# Computed minimum direct gaps for crystals that contain nitrogen

Using TASK in GPAW, we calculated the minimum direct gaps of 19 crystals that contain nitrogen, and the results are listed below. For the record, PBEsol was used to relax the crystal structures before these values were calculated. For mean atomic mass, the formula is all that is needed, so this column is not a calculated property.

| crystal | structure | minimum direct gap (eV) | mean atomic mass (u) |
|---|---|---|---|
| InN | zinc blende | 0.27 | 64 |
| CaHfN2 | I4_1/amd | 0.96 | 62 |
| NbN | I4_1md | 0.97 | 53 |
| AlIn2N3 | P3m1 | 1.15 | 50 |
| YScBN3 | Imm2 | 1.36 | 31 |
| Ca3SbN | Pm-3m | 1.40 | 51 |
| MgHfN2 | I4_1/amd | 1.64 | 58 |
| ScN | P6_3/mmc | 2.02 | 29 |
| Li3N | P6/mmm | 2.07 | 9 |
| InAlN2 | P-4m2 | 2.11 | 42 |
| YScInN3 | Imm2 | 2.44 | 48 |
| Sc2GaN3 | P-3m1 | 2.87 | 34 |
| GaN | wurtzite | 3.14 | 42 |
| Al2GaN3 | I-4m2 | 4.61 | 28 |
| HfSi5N8 | I-4 | 4.88 | 31 |
| Al5GaN6 | P3m1 | 4.95 | 24 |
| Al7GaN8 | P3m1 | 5.00 | 23 |
| AlN | zinc blende | 5.73 | 20 |
| Mg3H3N | Pm-3m | 5.80 | 13 |

In most cases, the crystals with a larger minimum direct gap show a lower mean atomic mass. Exceptions exist. Take HfSi5N8: its minimum direct gap, 4.88 eV, is larger than that of Li3N, 2.07 eV. Yet its mean atomic mass, 31 u, is higher than that of Li3N, 9 u. The same happens with YScInN3 and YScBN3: YScInN3 has a larger minimum direct gap than YScBN3 (2.44 eV vs. 1.36 eV) but a higher mean atomic mass (48 u vs. 31 u).